Crystals that contain manganese compared by longitudinal speed of sound, Debye temperature and volume per atom

Below, longitudinal speed of sound, Debye temperature and volume per atom for 11 crystals that contain manganese. All of it was calculated in UPET 0.3.1 at the PET-OMat-S level.

```json
[
  {"crystal": "YMnGa", "structure": "P4/nmm", "longitudinal speed of sound (km/s)": 4.2, "elastic Debye temperature (K)": 277, "volume per atom (Å³)": 19.77},
  {"crystal": "MnCdO2", "structure": "Cm", "longitudinal speed of sound (km/s)": 4.9, "elastic Debye temperature (K)": 278, "volume per atom (Å³)": 15.57},
  {"crystal": "MnPd3", "structure": "Cu3Au type", "longitudinal speed of sound (km/s)": 4.4, "elastic Debye temperature (K)": 294, "volume per atom (Å³)": 15.06},
  {"crystal": "ZrVMnOs", "structure": "F-43m", "longitudinal speed of sound (km/s)": 5.4, "elastic Debye temperature (K)": 365, "volume per atom (Å³)": 14.92},
  {"crystal": "LiMnAsO4", "structure": "I-4", "longitudinal speed of sound (km/s)": 4.7, "elastic Debye temperature (K)": 312, "volume per atom (Å³)": 14.24},
  {"crystal": "MnCu3", "structure": "P4/mmm", "longitudinal speed of sound (km/s)": 4.5, "elastic Debye temperature (K)": 328, "volume per atom (Å³)": 12.33},
  {"crystal": "Sr2MnFeO6", "structure": "Fm-3m", "longitudinal speed of sound (km/s)": 6.6, "elastic Debye temperature (K)": 559, "volume per atom (Å³)": 11.91},
  {"crystal": "MnAlCo2", "structure": "Pm-3m", "longitudinal speed of sound (km/s)": 6.6, "elastic Debye temperature (K)": 532, "volume per atom (Å³)": 11.57},
  {"crystal": "Mn2GaCo4Si", "structure": "P4/nmm", "longitudinal speed of sound (km/s)": 6.4, "elastic Debye temperature (K)": 519, "volume per atom (Å³)": 11.40},
  {"crystal": "MnFeCo3Ni3", "structure": "P-4m2", "longitudinal speed of sound (km/s)": 5.7, "elastic Debye temperature (K)": 456, "volume per atom (Å³)": 11.10},
  {"crystal": "MnCo2Ni", "structure": "P4mm", "longitudinal speed of sound (km/s)": 5.1, "elastic Debye temperature (K)": 472, "volume per atom (Å³)": 10.84}
]
```

Volume per atom and Debye temperature roughly move against each other: where the volume per atom is larger, the Debye temperature is mostly lower. The trend fails for Sr2MnFeO6 and MnFeCo3Ni3. Sr2MnFeO6 leads in volume per atom, 11.91 Å³ to 11.10 Å³, and yet its Debye temperature of 559 K is higher than the 456 K of MnFeCo3Ni3.